Calculated values (LDA, the unnamed code) of the lattice parameter c, minimum direct gap, formation energy and effective electron mass for 11 crystals of space group Cm that contain oxygen follow.

| crystal | c (Å) | minimum direct gap (eV) | formation energy (eV/atom) | electron mass (mₑ) |
|---|---|---|---|---|
| ScAlIn2O6 | 6.6093 | 2.6 | -2.63 | 0.32 |
| ScAlGa2O6 | 5.7997 | 3.5 | -2.89 | 0.38 |
| ZnBe5O6 | 6.6196 | 4.6 | -2.78 | 0.57 |
| Be5CdO6 | 7.6143 | 2.6 | -2.62 | 0.59 |
| ZrTi2Pb3O9 | 6.8957 | 2.4 | -2.67 | 0.79 |
| HfTi2Pb3O9 | 6.8742 | 2.4 | -2.68 | 0.80 |
| Ti2SnPb3O9 | 6.8421 | 2.6 | -2.31 | 1.21 |
| La3YO6 | 6.6089 | 3.9 | -3.75 | 1.21 |
| La3LuO6 | 6.5417 | 3.9 | -3.72 | 1.40 |
| La2YScO6 | 6.3352 | 3.5 | -3.73 | 1.58 |
| La3ScO6 | 6.3184 | 3.6 | -3.70 | 2.54 |

On the whole, sorting by formation energy also sorts by lattice parameter c, with some departures. ScAlGa2O6 goes against this: its formation energy is higher than that of La3YO6 (-2.89 eV/atom against -3.75 eV/atom), yet its lattice parameter c is smaller (5.7997 Å against 6.6089 Å). ScAlIn2O6 has a higher formation energy than HfTi2Pb3O9 (-2.63 eV/atom against -2.68 eV/atom), yet a smaller lattice parameter c (6.6093 Å against 6.8742 Å). This pair is a further exception.

Calculations of this kind do not show whether all of these crystals can be made. Some exist only on paper.